Calculated maximum gap near the Fermi level, change in volume per atom and distance to the site's neighbours for point defects in crystals that contain molybdenum

The table below lists the maximum gap near the Fermi level, change in volume per atom and distance to the site's neighbours of 6 point defects in crystals that contain molybdenum, all calculated with r2SCAN+rVV10 in VASP.

```
crystal    crystal structure                      defect  max. gap near the Fermi level (eV)  change in volume (%)  mean distance to neighbours (Å)
MoTe2               P6_3/mmc                      25% Se                                 0.7                -5.341                            2.562
W3MoTe8                P-6m2                    4.17% As                                 0.4                -1.375                            2.525
Mo4Te7Se                P3m1                    4.76% Sb                                 0.2                -1.091                            2.728
WMoSe2S2               P-6m2  As-doped, cell of 24 atoms                                 0.8                -0.120                            2.535
Mo2Te3S                 Imm2                    8.33% Bi                                 0.2                 0.132                            2.867
Mo4Te5Se3                 Pm  Bi-doped, cell of 24 atoms                                 0.8                 0.818                            2.871
```

Taken as a whole, the entries with a larger change in volume per atom also show a larger distance to the site's neighbours in most cases. The trend does not hold for W3MoTe8 with 4.17% As and MoTe2 with 25% Se. Although the change in volume per atom of W3MoTe8 with 4.17% As is larger (-1.375 % compared with -5.341 %), its distance to the site's neighbours of 2.525 Å is smaller than the 2.562 Å of MoTe2 with 25% Se. The distances to the site's neighbours range from 2.525 Å for W3MoTe8 with 4.17% As to 2.871 Å for Bi-doped Mo4Te5Se3.